The following table holds results for 15 crystals that contain nitrogen, namely their minimum direct gap, volume per atom and density. These were computed with optB86b-vdW in VASP 6.6.1. The mean atomic mass in the table is not a result of the calculations. It follows directly from the chemical formula.

```
crystal      structure  minimum direct gap (eV)  mean atomic mass (u)  volume per atom (Å³)  density (g/cm³)
GaInN2            R-3m                    0.538                 53.14                 11.17             7.90
AlIn3N4           R-3m                    0.772                 53.43                 11.69             7.59
MoN2          P6_3/mmc                    1.294                 41.32                  9.44             7.27
YScIn2N4          Pmm2                    1.459                 52.44                 12.88             6.76
GaInN2             R3m                    0.149                 53.14                 13.64             6.47
ScInN2            R-3m                    2.437                 46.95                 12.06             6.46
GaN        zinc blende                    1.673                 41.87                 11.55             6.02
Sc2InN3          P-3m1                    2.114                 41.13                 11.82             5.78
Al2GaInN4        P-42m                    1.876                 36.82                 11.97             5.11
Y2Sc5AlN8         C222                    0.189                 33.85                 11.90             4.72
ScAlN2          P4/mmm                    0.700                 24.99                 10.06             4.12
ScN        zinc blende                    2.390                 29.48                 14.43             3.39
AlBN2             P3m1                    5.038                 16.45                  8.30             3.29
Li2GeN2         I4/mmm                    2.168                 22.90                 14.54             2.62
AlB3N4           P-6m2                    2.374                 14.43                 10.67             2.24
```

The density ranges from 2.24 g/cm³ for AlB3N4 to 7.90 g/cm³ for GaInN2 (R-3m). As a general tendency, the density and the mean atomic mass rise together: crystals whose density is higher usually have a higher mean atomic mass. One exception is MoN2 compared with GaInN2 (R3m): its density is higher, 7.27 g/cm³ against 6.47 g/cm³, but its mean atomic mass of 41.32 u is lower than the 53.14 u of GaInN2 (R3m). That GaInN2 (R3m) is less dense than MoN2 while having heavier atoms follows from the space they occupy. The volume per atom is 13.64 Å³ for GaInN2 (R3m) and 9.44 Å³ for MoN2, and because density is mean atomic mass over volume per atom, the larger volume makes GaInN2 (R3m) the less dense one. Among the crystals, 7 contain indium. Their mean density is 6.58 g/cm³, compared with 4.21 g/cm³ for the remaining ones.